Using the unnamed code with r2SCAN, the density and mean nearest-neighbour distance of 7 crystals of three elements were calculated, and they are listed in the following table.

| crystal | density (g/cm³) | mean nearest-neighbour distance (Å) |
|---|---|---|
| LiGaO2 (P6_3/mmc) | 4.21 | 1.8201 |
| In3Cu5O4 (P2) | 6.10 | 1.9540 |
| Mn3Ge2Sn (P6/mmm) | 7.34 | 2.5412 |
| SrIrGe3 (I4mm) | 8.16 | 2.6081 |
| MgSn3O4 (P-1) | 5.24 | 2.0886 |
| SrNiBr6 (R-3m) | 4.26 | 2.4951 |
| NbSiC2 (P3m1) | 4.92 | 1.9677 |

The density ranges from 4.21 g/cm³ for LiGaO2 to 8.16 g/cm³ for SrIrGe3. The mean nearest-neighbour distance and the density tend to rise together: a larger mean nearest-neighbour distance usually goes with a higher density. Compared with In3Cu5O4, SrNiBr6 has a larger mean nearest-neighbour distance (2.4951 Å against 1.9540 Å) but a lower density (4.26 g/cm³ against 6.10 g/cm³), which runs against the trend.